Volume per atom and density of crystals that contain hafnium

For 12 crystals that contain hafnium we calculated the volume per atom and density with r2SCAN, using VASP. The results are collected in the table below. The mean atomic mass follows from the formula, so it does not depend on the method used.

```
crystal	volume per atom (Å³)	density (g/cm³)	mean atomic mass (u)
HfMo2N3 (P-3m1)	10.6	10.78	69
Zr2HfO6 (I4/mmm)	10.9	7.75	51
HfTa2Nb4N7 (C2/m)	11.1	10.83	72
HfNbN2 (R-3m)	11.1	11.15	75
Hf3Ti2Nb2C7 (Imm2)	11.5	9.29	64
HfTi2GeO8 (P2)	11.8	5.56	40
HfTaO4 (P-42_1m)	12.1	9.66	71
ZrHf4C4N (Imm2)	12.4	11.63	87
Hf3N2 (R-3m)	13.7	13.61	113
HfAl2Ru (F-43m)	15.6	8.88	83
HfPd3 (R-3m)	15.8	13.11	124
HfPdSi (Pnma)	16.0	10.84	104
```

Sorting by volume per atom and by mean atomic mass gives broadly similar orders, since crystals with a larger volume per atom tend to have a higher mean atomic mass. HfTi2GeO8 and HfMo2N3 go against this tendency. The volume per atom of HfTi2GeO8 (11.8 Å³) is larger than that of HfMo2N3 (10.6 Å³), yet its mean atomic mass (40 u) is lower than the mean atomic mass of HfMo2N3 (69 u). The largest volume per atom in the table belongs to HfPdSi, and the smallest volume per atom belongs to HfMo2N3.

Calculations of this kind do not tell us whether all of these crystals can be made, and some of them exist only on paper.